### Calculated maximum atomic spin moment and surface energy for films that contain cobalt

For 8 films that contain cobalt, maximum atomic spin moment and surface energy were calculated with PBE using VASP 6.6.1. The results are tabulated below.

```
crystal       crystal structure    film  max. spin moment of an atom (μB)  surface energy (J/m²)
Co2Pd(10-10)           P6_3/mmc   3.6 Å                              2.03                   1.82
CoPt(10-10)                R-3m   3.9 Å                              2.06                   1.86
AlCo(10-10)                R-3m   3.9 Å                              1.38                   1.68
CoNiF4(010)                Cmmm  13.3 Å                              2.77                   0.48
CoTe2(001)                 Pnnm   5.9 Å                              0.69                   0.52
CoF3(10-10)                R-3c   7.4 Å                              3.01                   0.31
AlCoNi(110)        half-Heusler   7.8 Å                              1.31                   1.41
Co2Ir(001)                 C2/c  10.4 Å                              1.77                   2.17
```

No clear link between the maximum atomic spin moment and the surface energy appears here. Co2Ir(001) has the highest surface energy in the table, 2.17 J/m². The lowest surface energy, 0.31 J/m², belongs to CoF3(10-10).